We look at the density, band gap and mean nearest-neighbour distance of 9 crystals that contain gallium. The numbers are calculated, not measured. The method is HSE06, and the program is the unnamed code.

<table>
<tr><th>crystal</th><th>structure</th><th>density (g/cm³)</th><th>band gap (eV)</th><th>mean nearest-neighbour distance (Å)</th></tr>
<tr><td>Al4GaIr5</td><td>P4/mmm</td><td>14.116</td><td>0.0</td><td>2.59</td></tr>
<tr><td>AlGa3Bi3N</td><td>Pmm2</td><td>7.239</td><td>0.0</td><td>2.48</td></tr>
<tr><td>LaGa2Ag3O6</td><td>C2/m</td><td>6.881</td><td>2.3</td><td>2.07</td></tr>
<tr><td>AlGaCu2Te4</td><td>I-4</td><td>5.511</td><td>1.6</td><td>2.61</td></tr>
<tr><td>Ga4P3N</td><td>Pm-3m</td><td>5.323</td><td>0.0</td><td>2.47</td></tr>
<tr><td>AlGa3As3P</td><td>Pmm2</td><td>4.581</td><td>1.8</td><td>2.43</td></tr>
<tr><td>BaAlGaO4</td><td>P6_3</td><td>4.579</td><td>5.3</td><td>1.92</td></tr>
<tr><td>Ga2Se3</td><td>I4_1md</td><td>4.380</td><td>2.7</td><td>2.39</td></tr>
<tr><td>AlGa2Cu3S6</td><td>C2/m</td><td>3.965</td><td>1.8</td><td>2.22</td></tr>
</table>

The mean nearest-neighbour distance and the band gap tend to move in opposite directions. A larger mean nearest-neighbour distance mostly comes with a smaller band gap. Compare AlGaCu2Te4 with AlGa3Bi3N. The mean nearest-neighbour distance of AlGaCu2Te4 is larger, 2.61 Å against 2.48 Å. But the band gap of AlGaCu2Te4 is larger, 1.6 eV against 0.0 eV. These results do not tell us which crystals can be made. Some of the crystals exist only on paper.